**Table of surface energy, mean nearest-neighbour distance, work function and density of states near the Fermi level for films that contain tin**

The 6 films that contain tin in the table come with their surface energy, mean nearest-neighbour distance, work function and density of states near the Fermi level. These are r2SCAN+SOC results from the unnamed code.

| crystal | crystal structure | film | surface energy (J/m²) | mean nearest-neighbour distance (Å) | work function (eV) | DOS within 0.2 eV of the Fermi level (states/eV per atom) |
|---|---|---|---|---|---|---|
| RuSn2(100) | I4/mcm | 9.5 Å | 1.143 | 2.670 | 4.4 | 0.73 |
| Ti3Sn(10-11) | P6_3/mmc | 6.9 Å | 1.979 | 2.707 | 3.5 | 1.33 |
| Cu2SnTe3(010) | Imm2 | 12.9 Å | 0.299 | 2.575 | 4.5 | 0.07 |
| TaSn2(101) | I4/mcm | 10.8 Å | 1.060 | 2.816 | 4.4 | 0.51 |
| Cu3Sn(001) | Pmmn | 9.6 Å | 0.871 | 2.571 | 4.4 | 0.36 |
| CaRu4Sn6(001) | I-42m | 14.7 Å | 1.475 | 2.671 | 4.7 | 0.69 |

A higher surface energy mostly goes with a higher density of states near the Fermi level here. CaRu4Sn6(001) breaks the pattern when set beside RuSn2(100). Its surface energy is higher (1.475 J/m² against 1.143 J/m²). Its density of states near the Fermi level, however, is lower (0.69 states/eV per atom against 0.73 states/eV per atom). The surface energy ranges from 0.299 J/m² for Cu2SnTe3(010) to 1.979 J/m² for Ti3Sn(10-11).